Calculated band gap, ionisation energy and electron affinity of films with (110) faces that contain selenium

Listed in this table are 11 films with (110) faces that contain selenium, together with their band gap, ionisation energy and electron affinity. All values were calculated with HSE06@PBE using GPAW 26.7.0. The crystal structures had previously been relaxed with PBEsol, and these calculations were made on the relaxed structures.

```
crystal        crystal structure                     film  band gap (eV)  ionisation energy (eV)  electron affinity (eV)
SrSe(110)              rock salt                    6.6 Å           2.01                   4.351                   2.338
GePbSeS(110)              Pmn2_1                    7.6 Å           1.05                   4.448                   3.397
Pb5TeSe4(110)               C2/m                    8.2 Å           1.36                   4.889                   3.529
Cd3Te2Se(110)                  –  14 Å, Se at the surface           1.69                   5.750                   4.057
Hg5Se2S3(110)                  –  10 Å, Se at the surface           1.19                   5.775                   4.584
MgCdSe2(110)              Pmn2_1                    7.6 Å           1.87                   6.132                   4.262
ZnSe(110)            zinc blende                   15.9 Å           2.64                   6.331                   3.686
GaAgSe2(110)               I-42d                    8.4 Å           2.37                   6.353                   3.984
Cd2SeS(110)                    –    9 Å, S at the surface           2.19                   6.427                   4.233
SnSe2(110)                 I-42d                   10.2 Å           1.96                   6.505                   4.545
GeSe2(110)                 I-42d                    8.2 Å           2.37                   6.668                   4.295
```

Of the crystals in the table, Hg5Se2S3(110) has the largest electron affinity, at 4.584 eV, and SrSe(110) the smallest, at 2.338 eV. Crystals with a higher ionisation energy tend, on the whole, to have a larger electron affinity as well. An exception is found in Cd2SeS(110) and Hg5Se2S3(110). The ionisation energy of Cd2SeS(110) is higher (6.427 eV against 5.775 eV), but its electron affinity, at 4.233 eV, is smaller than that of Hg5Se2S3(110), at 4.584 eV.